The table below lists the effective electron mass and mean nearest-neighbour distance of 16 crystals of 5 elements, which I calculated with LDA in CP2K.

| crystal | electron mass (mₑ) | mean nearest-neighbour distance (Å) |
|---|---|---|
| AlGa2In2As3P2 (Cm) | 0.05 | 2.42 |
| Zn2CdHgSe2S2 (P3m1) | 0.06 | 2.39 |
| GaCd2AgSe2S2 (Fmm2) | 0.07 | 2.40 |
| Sc2AlGa4InAs8 (Pm) | 0.07 | 2.47 |
| CaMgGaAgSe4 (I-4) | 0.15 | 2.50 |
| Mg2ZnCdSeS3 (Cm) | 0.17 | 2.39 |
| MgZnGeSnO6 (R3) | 0.26 | 1.93 |
| Cd2Ag2AsPO8 (Amm2) | 0.31 | 1.80 |
| KCdHCO3 (P-6m2) | 0.33 | 1.64 |
| TiZnCdSnO6 (R3) | 0.38 | 1.97 |
| Ca2SiGeSn2O10 (C2) | 0.38 | 1.81 |
| ScInSiSnO7 (P1) | 0.42 | 1.81 |
| Sc4Sb3AsTe4Se8 (R3m) | 0.42 | 2.72 |
| LaScAlBiO6 (R3) | 0.45 | 2.01 |
| Sc4SbAs3Te4Se8 (R3m) | 0.62 | 2.70 |
| Zr2Si2GeSnN8 (Pm) | 0.93 | 1.83 |

Here mean nearest-neighbour distance and effective electron mass do not follow each other in any obvious way. I would single out Ca2SiGeSn2O10 and Zr2Si2GeSnN8: close in mean nearest-neighbour distance (1.81 Å, 1.83 Å), clearly apart in effective electron mass (0.38 mₑ, 0.93 mₑ).